## Crystals of space group R3m that contain selenium and their band gap and formation energy

This table covers 12 crystals of space group R3m that contain selenium. It gives their band gap and formation energy, calculated with r2SCAN. The program was GPAW. Mean atomic mass comes from the chemical formula alone, not from the calculations. Whether each crystal can be made remains open. Some appear only on paper.

| crystal | band gap (eV) | formation energy (eV/atom) | mean atomic mass (u) |
|---|---|---|---|
| Zn4CdTe4Se | 0.82 | -0.5896 | 96.3 |
| AlAuSe2 | 0.00 | -0.4271 | 95.5 |
| HfSn3Se4S4 | 0.55 | -0.7268 | 81.6 |
| TaCu3Se3S | 1.81 | -0.6414 | 80.1 |
| ZnAlSbSe | 0.61 | -0.5339 | 73.3 |
| AlAgSe2 | 0.00 | -0.5571 | 73.2 |
| ZnCuSe2 | 0.00 | -0.4888 | 71.7 |
| NiSe | 0.00 | -0.3268 | 68.8 |
| AlCuSe2 | 0.00 | -0.6567 | 62.1 |
| Zn3CdSeS3 | 1.99 | -0.9049 | 60.5 |
| VCu3SeS3 | 1.11 | -0.6965 | 52.1 |
| Na2Li2SeS | 3.26 | -1.3023 | 28.5 |

The highest formation energy belongs to NiSe, at -0.3268 eV/atom. The lowest formation energy belongs to Na2Li2SeS, at -1.3023 eV/atom. There is a negative tendency. Where the band gap is larger, the formation energy is mostly lower. An exception: ZnAlSbSe has a larger band gap than AlCuSe2 (0.61 eV against 0.00 eV). Its formation energy is higher all the same (-0.5339 eV/atom against -0.6567 eV/atom). The tendency also fails for TaCu3Se3S compared with HfSn3Se4S4. TaCu3Se3S has the larger band gap (1.81 eV against 0.55 eV). Its formation energy is nevertheless higher (-0.6414 eV/atom against -0.7268 eV/atom). The formation energy increases step by step in AlCuSe2 -0.6567 eV/atom, AlAgSe2 -0.5571 eV/atom, AlAuSe2 -0.4271 eV/atom. Only one element changes, down the group.